We calculated the minimum direct gap and volume per atom of 14 crystals of two elements with HSE06 in the unnamed code. The results are collected in the table below. The column with the mean atomic mass was not calculated. It is obtained from the formula of each crystal.

| crystal | minimum direct gap (eV) | volume per atom (Å³) | mean atomic mass (u) |
|---|---|---|---|
| CdTe (wurtzite) | 1.54 | 35.368 | 120.0 |
| Be2C (antifluorite) | 5.17 | 6.654 | 10.0 |
| PtN2 (Pa-3) | 2.93 | 9.119 | 74.4 |
| Ta2O5 (C2/c) | 4.93 | 12.012 | 63.1 |
| CdTe (zinc blende) | 1.50 | 35.343 | 120.0 |
| CO2 (I-42d) | 10.42 | 7.545 | 14.7 |
| BP (zinc blende) | 4.35 | 11.573 | 20.9 |
| BeSe (NiAs type) | 3.30 | 14.598 | 44.0 |
| K2O (antifluorite) | 3.58 | 21.803 | 31.4 |
| Sn2Te5 (C2/m) | 1.11 | 36.638 | 125.1 |
| Ta2O5 (Cmmm) | 4.29 | 13.731 | 63.1 |
| GeN2 (Pa-3) | 4.50 | 8.418 | 33.5 |
| CdO2 (Pa-3) | 3.09 | 12.534 | 48.1 |
| SnO2 (Pbcn) | 3.22 | 11.796 | 50.2 |

As a rule of thumb for this table, the higher the mean atomic mass, the smaller the minimum direct gap. Not every pair of crystals follows it. Ta2O5 (C2/c) and K2O do not follow this tendency. Ta2O5 (C2/c) has the higher mean atomic mass (63.1 u against 31.4 u), but its minimum direct gap is larger (4.93 eV against 3.58 eV). CO2 has the largest minimum direct gap, 10.42 eV. Sn2Te5 has the smallest, 1.11 eV.